Calculated values (PBEsol, the unnamed code) of the formation energy, density and volume per atom for 12 crystals that contain silver follow. The mean atomic mass is not a calculated result. It follows from the formula.

```json
[
  {"crystal": "Ag3Au3Sn2", "structure": "Pm", "formation energy (eV/atom)": -0.087, "mean atomic mass (u)": 144, "density (g/cm³)": 13.1, "volume per atom (Å³)": 18.32},
  {"crystal": "Ba2SrCaAg4Bi4", "structure": "C2/m", "formation energy (eV/atom)": -0.636, "mean atomic mass (u)": 139, "density (g/cm³)": 7.8, "volume per atom (Å³)": 29.44},
  {"crystal": "Ag6RhIr", "structure": "P-6m2", "formation energy (eV/atom)": 0.341, "mean atomic mass (u)": 118, "density (g/cm³)": 12.3, "volume per atom (Å³)": 15.90},
  {"crystal": "GaAg9Sn2", "structure": "P-3m1", "formation energy (eV/atom)": -0.020, "mean atomic mass (u)": 106, "density (g/cm³)": 10.0, "volume per atom (Å³)": 17.64},
  {"crystal": "Sc2Hf2Cu3Ag", "structure": "I4mm", "formation energy (eV/atom)": -0.146, "mean atomic mass (u)": 93, "density (g/cm³)": 9.0, "volume per atom (Å³)": 17.19},
  {"crystal": "Ag2AuCl3", "structure": "P-3m1", "formation energy (eV/atom)": -0.204, "mean atomic mass (u)": 87, "density (g/cm³)": 7.1, "volume per atom (Å³)": 20.21},
  {"crystal": "LiAg2Sn", "structure": "P4_2/mmc", "formation energy (eV/atom)": -0.161, "mean atomic mass (u)": 85, "density (g/cm³)": 8.0, "volume per atom (Å³)": 17.77},
  {"crystal": "Ag2S", "structure": "Pn-3m", "formation energy (eV/atom)": 0.030, "mean atomic mass (u)": 83, "density (g/cm³)": 5.4, "volume per atom (Å³)": 25.21},
  {"crystal": "In3Ag5O4", "structure": "Cm", "formation energy (eV/atom)": -0.233, "mean atomic mass (u)": 79, "density (g/cm³)": 7.1, "volume per atom (Å³)": 18.49},
  {"crystal": "Zr4Ti4CuAg3", "structure": "I4mm", "formation energy (eV/atom)": -0.068, "mean atomic mass (u)": 79, "density (g/cm³)": 7.2, "volume per atom (Å³)": 18.09},
  {"crystal": "K5AgTe3", "structure": "P-62m", "formation energy (eV/atom)": -0.759, "mean atomic mass (u)": 76, "density (g/cm³)": 3.0, "volume per atom (Å³)": 42.48},
  {"crystal": "AgCl", "structure": "rock salt", "formation energy (eV/atom)": -0.423, "mean atomic mass (u)": 72, "density (g/cm³)": 5.9, "volume per atom (Å³)": 20.21}
]
```

Crystals with a higher formation energy mostly have a smaller volume per atom. The tendency fails for Ag2S and LiAg2Sn. Although Ag2S has the higher formation energy (0.030 eV/atom against -0.161 eV/atom), its volume per atom is larger (25.21 Å³ against 17.77 Å³). Formation energy ranges from -0.759 eV/atom for K5AgTe3 to 0.341 eV/atom for Ag6RhIr.